The values in the table were obtained from HSE06@PBE calculations in GPAW and cover the band gaps of 14 crystals that contain nitrogen. All structures used here had first been relaxed with PBEsol. The column for mean atomic mass was filled in from the formulas, not from the calculations.

```
crystal     structure  band gap (eV)  mean atomic mass (u)
CsKY2Cd2N4      I-42m            1.1                 63.07
CsSeCN           Pnma            4.9                 59.47
Ga4As2PN         Ama2            1.2                 59.21
GaInN2         Pmc2_1            1.6                 53.14
Y2AlInN4         Pmm2            2.5                 46.96
YAlInN3          C2/m            2.6                 45.45
Y2AlN3             R3            3.6                 41.14
Al3Ga3P2N4         Cm            3.4                 34.01
MgGeN2         Pna2_1            4.1                 31.24
GaAlN2           P2/m            3.0                 31.18
Y3Si6N11         P4bm            4.5                 29.47
Si2GeN4           R3m            3.9                 26.40
Mg2SiGeN4         I-4            4.8                 25.67
Si5GeN8            Pm            5.6                 23.22
```

The band gap ranged from 1.1 eV for CsKY2Cd2N4 to 5.6 eV for Si5GeN8, so these two crystals had the smallest and the largest band gap in the set. A larger band gap tended to go with a lower mean atomic mass in this set. CsSeCN did not follow this tendency. Its band gap was larger than that of GaAlN2 (4.9 eV against 3.0 eV), yet its mean atomic mass was higher, at 59.47 u against 31.18 u. Averaged over the 4 crystals that contain silicon, the band gap was 4.7 eV. For the other crystals, the mean was 2.8 eV.